We list 8 crystals that contain tantalum in the table below. Each row shows the c-axis Drude plasma energy, transverse speed of sound and basal-plane product of resistivity and mean free path of one crystal. These values were computed with PBEsol in VASP.

| crystal | c-axis Drude plasma energy (eV) | transverse speed of sound (km/s) | basal-plane product of resistivity and mean free path (×10⁻¹⁶ Ω m²) |
|---|---|---|---|
| Ta3W (P4/mmm) | 7.79 | 2.05 | 4.9 |
| TaW2Mo3 (P4/mmm) | 7.11 | 3.02 | 7.9 |
| HfTa2C3 (P-3m1) | 6.05 | 4.01 | 10.4 |
| TaAlCo2 (P4/mmm) | 5.55 | 3.03 | 8.5 |
| TaAl3Ni2 (P4/mmm) | 4.84 | 3.33 | 13.0 |
| TaC (WC type) | 4.66 | 3.22 | 5.9 |
| ZrTaN2 (P-3m1) | 4.06 | 4.23 | 7.9 |
| TaRuN (P4/nmm) | 2.44 | 3.45 | 6.6 |

Crystals with a higher c-axis Drude plasma energy mostly have a lower transverse speed of sound. HfTa2C3 and TaC form an exception. HfTa2C3 has the higher c-axis Drude plasma energy of the two, with 6.05 eV against 4.66 eV. Its transverse speed of sound, however, is higher, with 4.01 km/s against 3.22 km/s. ZrTaN2 has the highest transverse speed of sound in the table, at 4.23 km/s. Ta3W has the lowest, at 2.05 km/s.